Using GPAW at the r2SCAN level, we computed the mean nearest-neighbour distance, surface energy and band gap of 9 films with (10-10) faces. The table collects these results.

```
crystal        crystal structure    film  mean nearest-neighbour distance (Å)  surface energy (J/m²)  band gap (eV)
BeS(10-10)              wurtzite  17.7 Å                                 2.08                  0.631            4.0
MgS(10-10)              wurtzite   3.5 Å                                 2.36                  0.495            4.2
ZnSe(10-10)             wurtzite   7.0 Å                                 2.37                  0.368            2.4
GaAs(10-10)             wurtzite   3.4 Å                                 2.41                  0.507            2.2
AlAs(10-10)             wurtzite  10.5 Å                                 2.42                  0.757            1.9
NiSe(10-10)            NiAs type   6.3 Å                                 2.43                  0.457            0.0
HfReSi(10-10)              P-62m   6.0 Å                                 2.55                  2.947            0.0
CdS(10-10)             NiAs type   9.9 Å                                 2.68                  0.584            1.1
Al(10-10)                    hcp  12.3 Å                                 2.79                  0.910            0.0
```

In most cases, the crystal with the larger mean nearest-neighbour distance has the smaller band gap. A counterexample is found in CdS(10-10) and NiSe(10-10): 2.68 Å against 2.43 Å in mean nearest-neighbour distance, so CdS(10-10) has the larger mean nearest-neighbour distance, but 1.1 eV against 0.0 eV in band gap, so its band gap is larger. No crystal in the table exceeds Al(10-10) in mean nearest-neighbour distance (2.79 Å), and none falls below BeS(10-10) (2.08 Å).